Here are 9 crystals that contain cobalt. For each one the table gives the formation energy, density and mean nearest-neighbour distance. These are calculated values, from SevenNet-l3i5 runs in SevenNet 0.13.0.

| crystal | structure | formation energy (eV/atom) | density (g/cm³) | mean nearest-neighbour distance (Å) |
|---|---|---|---|---|
| CoPt2Rh | C2/m | -0.022 | 15.86 | 2.679 |
| CoPdBiAs | Pmm2 | -0.157 | 10.13 | 2.539 |
| CoPtIr2Si4 | Pm | -0.643 | 11.03 | 2.367 |
| CoCu | WC type | 0.125 | 8.90 | 2.502 |
| Al7Co4Ir | Pmmm | -0.416 | 5.73 | 2.408 |
| Mn2CoPt | P4/mmm | -0.224 | 11.06 | 2.567 |
| Co2Ir | Immm | 0.025 | 14.24 | 2.534 |
| Mn2CoNi | P4/mmm | -0.020 | 7.93 | 2.474 |
| Co2Cu | P4/mmm | 0.689 | 7.19 | 2.391 |

Crystals with a larger mean nearest-neighbour distance tend to have a higher density as well. The rule is not strict. Mn2CoNi and CoPtIr2Si4 break the pattern. With 2.474 Å against 2.367 Å, Mn2CoNi has the larger mean nearest-neighbour distance. Its density of 7.93 g/cm³ is lower than the 11.03 g/cm³ of CoPtIr2Si4. The largest mean nearest-neighbour distance belongs to CoPt2Rh, with 2.679 Å. The smallest mean nearest-neighbour distance belongs to CoPtIr2Si4, with 2.367 Å.